For 8 iron vacancies, the table gives maximum shift of a host atom, density of states near the Fermi level, outward shift of the neighbours and maximum atomic spin moment. The values come from r2SCAN calculations that I run in the unnamed code.

| crystal | crystal structure | defect | max. shift of a host atom (Å) | DOS within 0.4 eV of the Fermi level (states/eV per atom) | mean outward shift of neighbours (Å) | max. spin moment of an atom (μB) |
|---|---|---|---|---|---|---|
| Al3Fe5 | Im-3m | Fe vacancy (next to 8 Fe), cell of 31 atoms | 0.261 | 0.74 | −0.26 | 2.9 |
| FeNi | P4/mmm | Fe vacancy, cell of 31 atoms | 0.115 | 0.65 | −0.05 | 3.1 |
| Ga5Fe3Co8 | R-3m | Fe vacancy (site 1 of 2), cell of 47 atoms | 0.025 | 0.62 | −0.01 | 3.0 |
| BaFe2As2 | I4/mmm | Fe vacancy, cell of 24 atoms | 0.316 | 0.61 | −0.07 | 2.8 |
| ZrFe4P2 | P4_2/mnm | Fe vacancy, cell of 27 atoms | 0.132 | 0.57 | −0.06 | 2.6 |
| FeCo | P2_1/m | Fe vacancy, cell of 31 atoms | 0.106 | 0.55 | −0.05 | 3.0 |
| Al3Fe2 | I4/mmm | Fe vacancy, cell of 24 atoms | 0.141 | 0.49 | −0.07 | 1.6 |
| Sr2Fe2Se2OF2 | I4/mmm | Fe vacancy, cell of 35 atoms | 0.179 | 0.19 | 0.10 | 3.6 |

I see a tendency for the outward shift of the neighbours to be larger in crystals whose maximum atomic spin moment is larger. The Fe vacancy in Al3Fe5 and the Fe vacancy in ZrFe4P2 go against this: the Fe vacancy in Al3Fe5 has the larger maximum atomic spin moment (2.9 μB against 2.6 μB), yet its outward shift of the neighbours is smaller, −0.26 Å against −0.06 Å. The Fe vacancy in Al3Fe5 has the smallest outward shift of the neighbours, −0.26 Å, and the Fe vacancy in Sr2Fe2Se2OF2 the largest, 0.10 Å.